The table lists the band gaps of 11 crystals that contain tellurium, calculated with revPBE in FLEUR MaX-R8.1. Structure relaxation had been done beforehand with PBE. The mean atomic mass needs no calculation, since it follows from each formula.

| crystal | mean atomic mass (u) | band gap (eV) |
|---|---|---|
| TaTe4 (P4/mcc) | 138.3 | 0.00 |
| CdHg2Te3 (C2) | 149.4 | 0.85 |
| Sc2GeTe3Se (Imm2) | 89.2 | 0.34 |
| Ge2TeSe (R-3m) | 88.0 | 0.29 |
| Cd2HgTe3 (Imm2) | 134.7 | 0.16 |
| CdPbTeS (P4/mmm) | 119.8 | 0.00 |
| K2Te (antifluorite) | 68.6 | 2.38 |
| Cs2TeI6 (Fm-3m) | 128.3 | 1.49 |
| Sn2TeSe (R-3m) | 111.0 | 0.00 |
| MnTe (NiAs type) | 91.3 | 0.00 |
| ScNbTe2 (P-3m1) | 98.3 | 0.00 |

Mean atomic mass and band gap do not appear to be linked in any clear way here.